**A computational survey of formation energy and volume per atom in crystals that contain antimony**

The table gives the formation energy and volume per atom of 11 crystals that contain antimony, all of which I computed at the PBE level using GPAW 26.7.0.

| crystal | structure | formation energy (eV/atom) | volume per atom (Å³) |
|---|---|---|---|
| Na4VSbAs4 | I222 | -0.337 | 27.7 |
| InAuPdSb | P3m1 | -0.325 | 22.0 |
| Al3Ga3Bi2Sb3As | Cm | -0.133 | 29.8 |
| Al5Sb2P3 | C2 | -0.414 | 24.1 |
| AlInSbAs | Pmn2_1 | -0.235 | 29.6 |
| Zn4Sb2S | P4/mmm | 0.109 | 23.3 |
| B4Sb3N | Pmm2 | 0.529 | 14.9 |
| Mg14AlSb | P-6m2 | -0.024 | 22.4 |
| Al2Ga2Sb3As | Cm | -0.215 | 28.4 |
| Sb2Se8I | I422 | 0.048 | 30.3 |
| AlGa2Sb3 | Imm2 | -0.172 | 30.0 |

B4Sb3N shows the highest formation energy in the table, 0.529 eV/atom, while Al5Sb2P3 shows the lowest, -0.414 eV/atom. No consistent trend links the formation energy to the volume per atom among these crystals.

With PBE, calculated volumes generally come out slightly above measurement, which makes the densities slightly too low.